# Defect formation energy, outward shift of the neighbours and maximum shift of a host atom of point defects in crystals that contain silicon

Below you'll find the defect formation energy, outward shift of the neighbours and maximum shift of a host atom of 10 point defects in crystals that contain silicon. Everything was calculated in MACE at the MACE-MPA-0 level.

```
crystal    crystal structure                                                                             defect  defect formation energy (eV)  mean outward shift of neighbours (Å)  max. shift of a host atom (Å)
TaAlSi2O8              I-4m2                                  Al-on-Si antisite (site 2 of 2), cell of 24 atoms                           1.9                                 0.098                          0.104
Si3Ge                  P-4m2                                 Ge-on-Si antisite (next to 4 Si), cell of 32 atoms                           0.1                                 0.034                          0.034
Si11Ge3                  R3m                                        Si vacancy (site 7 of 11), cell of 41 atoms                           2.0                                -0.321                          0.339
LuMnCoSi2              I-4m2                                                Lu-on-Co antisite, cell of 25 atoms                           3.0                                 0.290                          0.292
Al2SiO5                 Pnma                                         Al vacancy (4-fold site), cell of 31 atoms                          12.7                                 0.084                          0.149
MoSiGe                  I4mm                                                Ge-on-Si antisite, cell of 27 atoms                           0.6                                 0.021                          0.031
Ni3Si                 P4/mmm  Ni vacancy (site 2 of 2), +2% biaxial strain in the (001) plane, cell of 31 atoms                           0.7                                -0.038                          0.070
Pt2Si3              P6_3/mmc                                                Si-on-Pt antisite, cell of 40 atoms                           3.1                                 0.026                          0.352
SiPbC2                 P-4m2                                                Pb-on-Si antisite, cell of 32 atoms                           3.7                                 0.314                          0.315
NiPtSi2                   Pm                                         Ni vacancy (site 2 of 3), cell of 23 atoms                           1.5                                -0.032                          0.104
```

Of all the crystals listed, the Si-on-Pt antisite in Pt2Si3 comes out with the largest maximum shift of a host atom, 0.352 Å, while the Ge-on-Si antisite in MoSiGe has the smallest, 0.031 Å. There's a general trend here: the higher the defect formation energy, the larger the maximum shift of a host atom, more or less. The Al vacancy in Al2SiO5 and the Si vacancy in Si11Ge3 don't follow the trend. The defect formation energy of the Al vacancy in Al2SiO5 is 12.7 eV, that of the Si vacancy in Si11Ge3 2.0 eV, yet the Al vacancy in Al2SiO5 has the smaller maximum shift of a host atom: 0.149 Å against 0.339 Å.